**Volume per atom, density and band gap for crystals that contain zinc**

The volume per atom, density and band gap given here for 8 crystals that contain zinc come from revPBE calculations in Quantum ESPRESSO.

| crystal | volume per atom (Å³) | density (g/cm³) | band gap (eV) |
|---|---|---|---|
| ZnCdHgTe3 (P3m1) | 35.329 | 5.963 | 0.000 |
| ZnCdHgSe3 (P3m1) | 28.800 | 5.913 | 0.000 |
| ZnSe (wurtzite) | 24.149 | 4.963 | 1.215 |
| ZnO (zinc blende) | 12.594 | 5.365 | 0.730 |
| ZnO (rock salt) | 10.353 | 6.526 | 0.771 |
| MgZn3O4 (Pm-3m) | 10.243 | 5.764 | 1.055 |
| MgZnO2 (P4/mmm) | 10.119 | 4.992 | 1.478 |
| Mg3ZnO4 (Pm-3m) | 9.987 | 4.205 | 2.143 |

The density ranges from 4.205 g/cm³ for Mg3ZnO4 to 6.526 g/cm³ for ZnO (rock salt). Crystals with a higher density mostly have a smaller band gap. ZnO (rock salt) is an exception: its density is higher than that of ZnCdHgSe3 (6.526 g/cm³ against 5.913 g/cm³), yet its band gap is larger (0.771 eV against 0.000 eV). The density averages 4.987 g/cm³ among the 3 crystals that contain magnesium and 5.746 g/cm³ among the others.